### Calculated lattice parameter a, Debye temperature, formation energy and Young's modulus of crystals of space group Pmmm that contain tungsten

I've put the lattice parameter a, Debye temperature, formation energy and Young's modulus of 7 crystals of space group Pmmm that contain tungsten into the table below. The figures come from PET-OMAD-S calculations run in UPET 0.3.1.

```
crystal     a (Å)  elastic Debye temperature (K)  formation energy (eV/atom)  Young's modulus (GPa)
TiTaW2       3.16                         234.84                     -0.0158                 133.03
TiNbAl12W2   3.76                         507.99                     -0.2790                 204.02
HfWSiC       3.31                         370.90                      0.2904                 224.70
ZrWSi2       3.49                         371.54                     -0.2236                 179.94
HfPdWSi      3.52                         329.69                     -0.3573                 212.84
TaNbW2       3.20                         266.77                     -0.0342                 180.66
TaW2Mo       3.17                         318.01                     -0.0890                 256.89
```

In most cases a higher Debye temperature goes with a larger lattice parameter a, although there are exceptions. There are exceptions, such as HfWSiC compared with HfPdWSi. The Debye temperature is higher for HfWSiC, at 370.90 K rather than 329.69 K, and yet the lattice parameter a is smaller, at 3.31 Å rather than 3.52 Å.

Of all the crystals here, TiNbAl12W2 has the largest lattice parameter a (3.76 Å) and TiTaW2 the smallest (3.16 Å). The 3 crystals that contain tantalum have a mean lattice parameter a of 3.18 Å, compared with 3.52 Å for the rest.